The 7 point defects in crystals that contain hafnium in the following table were each treated with MACE-MPA-0+D3(BJ) in MACE, and the table shows the calculated maximum shift of a host atom, outward shift of the neighbours and defect formation energy.

```
crystal    crystal structure                                                     defect  max. shift of a host atom (Å)  mean outward shift of neighbours (Å)  defect formation energy (eV)
ZrHfTi2O8                 Cm                 Ti vacancy (site 1 of 2), cell of 35 atoms                           0.37                                 0.143                          14.2
ZrHfTeO3                   –                        Hf vacancy, sheet, cell of 23 atoms                           0.47                                 0.302                           7.2
ZrHf3O8                 Pmm2                  O vacancy (site 6 of 6), cell of 23 atoms                           0.31                                 0.138                           5.9
ZrHf2TiO8               C2/m  O vacancy (next to 1 Hf, 1 Ti and 1 Zr), cell of 35 atoms                           0.26                                 0.191                           5.3
Hf3SeS5                 P3m1                  S vacancy (site 2 of 5), cell of 35 atoms                           0.13                                 0.120                           3.8
Hf3Se2S4               P-3m1                  S vacancy (site 2 of 2), cell of 35 atoms                           0.12                                 0.113                           3.8
Hf5Se9S                 P3m1                 Se vacancy (site 5 of 9), cell of 44 atoms                           0.28                                 0.269                           3.1
```

At the top of the range for outward shift of the neighbours is the Hf vacancy in ZrHfTeO3, with 0.302 Å. At the bottom is the S vacancy in Hf3Se2S4, with 0.113 Å. There is a general tendency for the outward shift of the neighbours to rise with the maximum shift of a host atom: a larger maximum shift of a host atom mostly goes with a larger outward shift of the neighbours. The trend does not hold everywhere. Compare the Ti vacancy in ZrHfTi2O8 and the Se vacancy in Hf5Se9S, with a maximum shift of a host atom of 0.37 Å and 0.28 Å respectively. Although the Ti vacancy in ZrHfTi2O8 has the larger maximum shift of a host atom, its outward shift of the neighbours of 0.143 Å is smaller than the 0.269 Å found for the Se vacancy in Hf5Se9S.

The defects considered here carry no charge. Their energies are given for atoms exchanged with the pure elements.